### Substitution energy and change in volume per atom of point defects in crystals that contain copper

Table entries give the substitution energy and change in volume per atom for 15 point defects in crystals that contain copper. These values come from PET-MAD-S 1.6 calculations carried out in UPET.

| crystal | crystal structure | defect | substitution energy (eV) | change in volume (%) |
|---|---|---|---|---|
| ScInCu | P6_3/mmc | Nb-doped, cell of 36 atoms | 1.401 | -0.9 |
| Cu3Pd | Cu3Au type | Zn-doped, cell of 32 atoms | 0.086 | -0.1 |
| Co2CuS4 | spinel | Ga-doped, cell of 28 atoms | -0.846 | 1.5 |
| TaCu3Te4 | P-43m | Se-doped, cell of 32 atoms | -0.511 | -0.8 |
| ZnCu | R-3m | Na-doped, +1.5% biaxial strain in the (111) plane, cell of 32 atoms | 1.372 | 0.9 |
| Cu3Se2S | Cmcm | Cl-doped, cell of 36 atoms | 0.021 | 0.3 |
| Al2CuRu | P4/mmm | Si-doped, cell of 32 atoms | 0.415 | -0.5 |
| Ni3Cu3Sb2 | P-4m2 | Bi-doped, cell of 32 atoms | 0.968 | 1.2 |
| LaCu2Ge2 | I4/mmm | Zn-doped, cell of 25 atoms | 0.666 | -0.1 |
| LaInCu2 | Heusler | Pt-doped, cell of 32 atoms | -1.105 | 0.5 |
| Cu | fcc | Zn-doped, cell of 27 atoms | -0.367 | 0.6 |
| CuAsS | Pnma | Si-doped, cell of 24 atoms | -0.200 | -1.0 |
| GaCuSiSe4 | I-4 | Cd-doped, cell of 35 atoms | 0.515 | 1.4 |
| RbCu4S3 | P4/mmm | La-doped, cell of 32 atoms | -1.951 | -5.2 |
| InCuO2 | R-3m | Mg-doped, cell of 28 atoms | -1.875 | 0.9 |

The substitution energy and the change in volume per atom appear to vary independently of each other within this set. The substitution energy ranges from -1.951 eV for La-doped RbCu4S3 to 1.401 eV for Nb-doped ScInCu.